# Computed surface energy and mean nearest-neighbour distance of films with (110) faces

Here we look at 6 films with (110) faces. For each one the table gives surface energy and mean nearest-neighbour distance, calculated with EAM using LAMMPS 22 Jul 2025.

\begin{tabular}{lrrrr}
\hline
crystal & crystal structure & film & surface energy (J/m²) & mean nearest-neighbour distance (Å) \\
\hline
Al(110) & fcc & 5.7 Å & 1.04 & 2.803 \\
Nb(110) & bcc & 9.4 Å & 2.04 & 2.767 \\
W(110) & bcc & 11.2 Å & 2.31 & 2.684 \\
CuAu3(110) & P4/mmm & 6.1 Å & 1.30 & 2.624 \\
Fe5Co2Ni3(110) & P2/m & 6.4 Å & 1.87 & 2.439 \\
Fe3Ni(110) & Fm-3m & 4.0 Å & 1.55 & 2.418 \\
\hline
\end{tabular}

Knowing the mean nearest-neighbour distance of a crystal here tells us little about its surface energy. The two are not clearly related.